Calculations with PET-OMAD-S+D3(BJ) in UPET gave longitudinal speed of sound and Debye temperature for 8 crystals that contain strontium. The table collects the results. Unlike the other columns, the mean atomic mass follows directly from the formula.

```
crystal                mean atomic mass (u)  longitudinal speed of sound (km/s)  elastic Debye temperature (K)
NaSrIn3P4 (P-43m)                     64.33                               4.162                         200.93
SrSe (rock salt)                      83.30                               4.356                         266.93
SrCl2 (fluorite)                      52.84                               4.382                         247.85
Sr2Ca2AsPBr2 (I4/mmm)                 65.14                               4.588                         292.11
Sr2SeS (P4/mmm)                       71.57                               4.599                         295.21
SrCaPBr (P4/mmm)                      59.64                               4.903                         312.80
Sr4SeS3 (Pm-3m)                       65.70                               4.911                         314.82
SrS (rock salt)                       59.84                               5.154                         334.55
```

Where the longitudinal speed of sound is higher, the Debye temperature is usually higher too. The tendency fails for SrCl2 and SrSe. The longitudinal speed of sound is 4.382 km/s for SrCl2 and 4.356 km/s for SrSe. The Debye temperature is 247.85 K for SrCl2 and 266.93 K for SrSe, so that of SrCl2 is lower.